The table below lists the band gap, electron affinity and ionisation energy of 10 films with (100) faces, calculated with PBEsol in CP2K. The atomic positions and cell parameters were fixed at the result of a preceding relaxation with HSE06.

| crystal | crystal structure | film | band gap (eV) | electron affinity (eV) | ionisation energy (eV) |
|---|---|---|---|---|---|
| Sr3SiO(100) | Pnma | 10.6 Å | 0.266 | 1.43 | 1.7 |
| Ba2Cu2O3(100) | C2/m | 19.4 Å | 1.674 | 1.72 | 3.4 |
| Zn2GeSnAs4(100) | I-4 | 8.6 Å | 0.238 | 4.51 | 4.7 |
| ZnCd4Te4Se(100) | I-4m2 | 9.0 Å | 1.354 | 3.88 | 5.2 |
| Cd4HgTe4Se(100) | Imm2 | 4.5 Å | 1.970 | 3.43 | 5.4 |
| TaZn2N3(100) | Cmc2_1 | 14.6 Å | 2.238 | 3.41 | 5.7 |
| CdHg2Se2S(100) | Cmc2_1 | 6.4 Å | 1.547 | 4.23 | 5.8 |
| SrAlGaSe4(100) | P4/nbm | 3.8 Å | 2.304 | 3.50 | 5.8 |
| TeO2(100) | P2_12_12_1 | 6.4 Å | 2.568 | 3.79 | 6.4 |
| HfO2(100) | P2_1/c | 15.1 Å | 3.752 | 3.73 | 7.5 |

There is a general tendency for the ionisation energy to be higher in crystals with a larger band gap. Not every pair follows the trend, however. Ba2Cu2O3(100) has a larger band gap than ZnCd4Te4Se(100), with 1.674 eV compared with 1.354 eV, but its ionisation energy of 3.4 eV is lower than the 5.2 eV of ZnCd4Te4Se(100).